# Calculated mean nearest-neighbour distance and surface energy for films that contain palladium

Below are the calculated mean nearest-neighbour distance and surface energy of 6 films that contain palladium. The calculations used r2SCAN+D3(BJ)-ATM as implemented in the unnamed plane-wave code.

| crystal | crystal structure | film | mean nearest-neighbour distance (Å) | surface energy (J/m²) |
|---|---|---|---|---|
| PdGe(001) | Pnma | 6.2 Å | 2.4795 | 1.5 |
| ZrPd7As2(100) | I4/mmm | 4.0 Å | 2.5196 | 1.6 |
| CuPd3Sn4(10-10) | P-3m1 | 10.7 Å | 2.6685 | 1.2 |
| Pd4Mo(10-11) | R-3m | 7.1 Å | 2.6714 | 2.2 |
| PdPt2(110) | I4/mmm | 3.9 Å | 2.6906 | 2.3 |
| PdPt(101) | P4/mmm | 6.7 Å | 2.7128 | 1.9 |

The largest mean nearest-neighbour distance in the table belongs to PdPt(101) (2.7128 Å), the smallest to PdGe(001) (2.4795 Å). On the whole, mean nearest-neighbour distance and surface energy rise together in this table: where the mean nearest-neighbour distance is larger, the surface energy is mostly higher too.

The tendency does not hold for CuPd3Sn4(10-10) and PdGe(001). Although the mean nearest-neighbour distance of CuPd3Sn4(10-10) is larger (2.6685 Å compared with 2.4795 Å), its surface energy of 1.2 J/m² is lower than the 1.5 J/m² of PdGe(001). With mean nearest-neighbour distances of 2.6685 Å and 2.6714 Å, CuPd3Sn4(10-10) and Pd4Mo(10-11) are almost alike in this respect, but the surface energy is 1.2 J/m² for CuPd3Sn4(10-10) and 2.2 J/m² for Pd4Mo(10-11).